Densities of states near the Fermi level of crystals of space group C2/m that contain nitrogen

We calculated densities of states near the Fermi level for 8 crystals of space group C2/m that contain nitrogen with LDA, running SIESTA 5.4.2. The values follow. All calculations use structures relaxed with PBEsol. The mean atomic mass column follows directly from each formula.

```
crystal   DOS within 0.2 eV of the Fermi level (states/eV per atom)  mean atomic mass (u)
Ti4CN3                                                        0.361                  30.7
ZrTi4N5                                                       0.401                  35.3
ZrTi3N4                                                       0.399                  36.4
ZrMo3N4                                                       0.512                  54.4
Hf2V2CN3                                                      0.494                  64.1
ZrTaN2                                                        0.319                  75.0
ZrHf3N4                                                       0.309                  85.3
ZrW3N4                                                        0.489                  87.3
```

Of all entries, ZrMo3N4 has the highest density of states near the Fermi level (0.512 states/eV per atom) and ZrHf3N4 the lowest (0.309 states/eV per atom). Across these crystals, mean atomic mass and density of states near the Fermi level appear unrelated.